Calculated data: surface energy, band gap and density of states near the Fermi level of 10 films that contain gallium. Method: PBE. Program: GPAW 26.7.0.

| crystal | crystal structure | film | surface energy (J/m²) | band gap (eV) | DOS within 0.2 eV of the Fermi level (states/eV per atom) |
|---|---|---|---|---|---|
| GaRu3(0001) | P6_3/mmc | 8.7 Å | 1.643 | 0.000 | 1.4 |
| TaGa3(100) | I4/mmm | 3.8 Å | 1.493 | 0.000 | 0.8 |
| Ga3Co(100) | P4_2/mnm | 15.7 Å | 1.461 | 0.000 | 0.5 |
| Ga5Mo2(100) | P4/mbm | 13.7 Å | 1.436 | 0.000 | 0.6 |
| YGa2(11-20) | P6/mmm | 12.7 Å | 1.183 | 0.000 | 0.6 |
| LuGa3(111) | Cu3Au type | 7.3 Å | 0.955 | 0.000 | 0.5 |
| Ti2GaAs3(11-20) | P-6m2 | 5.4 Å | 0.855 | 0.000 | 0.5 |
| Y2GaSn2As(010) | Amm2 | 8.8 Å | 0.637 | 0.000 | 0.5 |
| Ga2Au(111) | antifluorite | 7.2 Å | 0.587 | 0.000 | 0.4 |
| GaBi(110) | zinc blende | 6.8 Å | 0.341 | 0.000 | 0.1 |

The highest surface energy is that of GaRu3(0001), at 1.643 J/m². The lowest surface energy is that of GaBi(110), at 0.341 J/m². Surface energy and density of states near the Fermi level tend to rise together. Where the surface energy is higher, the density of states near the Fermi level is mostly higher. An example that breaks the trend is Ga3Co(100), whose surface energy of 1.461 J/m² is higher than the 1.183 J/m² of YGa2(11-20), but whose density of states near the Fermi level of 0.5 states/eV per atom is lower than the 0.6 states/eV per atom of YGa2(11-20).